### Table of band gap and ionisation energy for films with (11-20) faces

The table below lists the band gap and ionisation energy of 9 films with (11-20) faces, as calculated with optB88-vdW in CP2K 2026.2. The crystal structures had been relaxed with PBE before these calculations.

| crystal | crystal structure | film | band gap (eV) | ionisation energy (eV) |
|---|---|---|---|---|
| AlGa4As5(11-20) | R3m | 8.1 Å | 1.127 | 5.1 |
| Ge4SnC(11-20) | P3m1 | 3.9 Å | 0.289 | 4.7 |
| Ge2SnTeSe2(11-20) | P3m1 | 8.3 Å | 0.851 | 5.1 |
| SiGe3(11-20) | P3m1 | 4.0 Å, H-capped | 2.645 | 5.7 |
| TiSiC2(11-20) | P6_3mc | 6.4 Å | 0.710 | 4.4 |
| Al4GaSbAs4(11-20) | R3m | 4.1 Å | 1.828 | 5.5 |
| Cd2TeSe(11-20) | P3m1 | 4.5 Å | 2.155 | 5.9 |
| B2PN(11-20) | P3m1 | 8.7 Å | 1.022 | 5.0 |
| AlGaB2N4(11-20) | P3m1 | 4.3 Å | 1.505 | 5.3 |

A tendency can be seen in the table: a higher ionisation energy mostly comes with a larger band gap. Ge4SnC(11-20) and TiSiC2(11-20) form an exception: with ionisation energy values of 4.7 eV and 4.4 eV, the band gap of Ge4SnC(11-20) (0.289 eV) is smaller than that of TiSiC2(11-20) (0.710 eV). Of the crystals listed, SiGe3(11-20) has the largest band gap, 2.645 eV, and Ge4SnC(11-20) the smallest, 0.289 eV.